### Calculated maximum shift of a host atom and outward shift of the neighbours of antimony vacancies

The table covers 7 antimony vacancies. Its columns give the maximum shift of a host atom and outward shift of the neighbours, as calculated with PBE in the unnamed code.

```json
[
  {"crystal": "NiSb", "crystal structure": "NiAs type", "defect": "Sb vacancy, cell of 47 atoms", "max. shift of a host atom (Å)": 0.11, "mean outward shift of neighbours (Å)": 0.0},
  {"crystal": "AlAuSb4O12", "crystal structure": "P2/m", "defect": "Sb vacancy (site 1 of 2), cell of 35 atoms", "max. shift of a host atom (Å)": 0.58, "mean outward shift of neighbours (Å)": 0.1},
  {"crystal": "GaSb", "crystal structure": "zinc blende", "defect": "Sb vacancy, cell of 31 atoms", "max. shift of a host atom (Å)": 0.66, "mean outward shift of neighbours (Å)": -0.1},
  {"crystal": "Al2Ga2InSb5", "crystal structure": "R3m", "defect": "Sb vacancy (next to 1 Al and 3 In), cell of 29 atoms", "max. shift of a host atom (Å)": 0.61, "mean outward shift of neighbours (Å)": -0.4},
  {"crystal": "Ge2Sb2Te5", "crystal structure": "Cm", "defect": "Sb vacancy (site 2 of 2), cell of 35 atoms", "max. shift of a host atom (Å)": 0.71, "mean outward shift of neighbours (Å)": -0.1},
  {"crystal": "BSb", "crystal structure": "zinc blende", "defect": "Sb vacancy, cell of 31 atoms", "max. shift of a host atom (Å)": 0.17, "mean outward shift of neighbours (Å)": 0.2},
  {"crystal": "BaSrPt2Sb6", "crystal structure": "Amm2", "defect": "Sb vacancy (site 2 of 3), cell of 29 atoms", "max. shift of a host atom (Å)": 0.33, "mean outward shift of neighbours (Å)": 0.0}
]
```

Among these crystals, the maximum shift of a host atom is largest for the Sb vacancy in Ge2Sb2Te5 and smallest for the Sb vacancy in NiSb. The values are 0.71 Å and 0.11 Å. The table shows a tendency. The larger the outward shift of the neighbours, the smaller the maximum shift of a host atom, in most cases. The Sb vacancy in AlAuSb4O12 and the Sb vacancy in NiSb are an exception. The Sb vacancy in AlAuSb4O12 has the larger outward shift of the neighbours (0.1 Å against 0.0 Å). Yet its maximum shift of a host atom is larger, at 0.58 Å against 0.11 Å.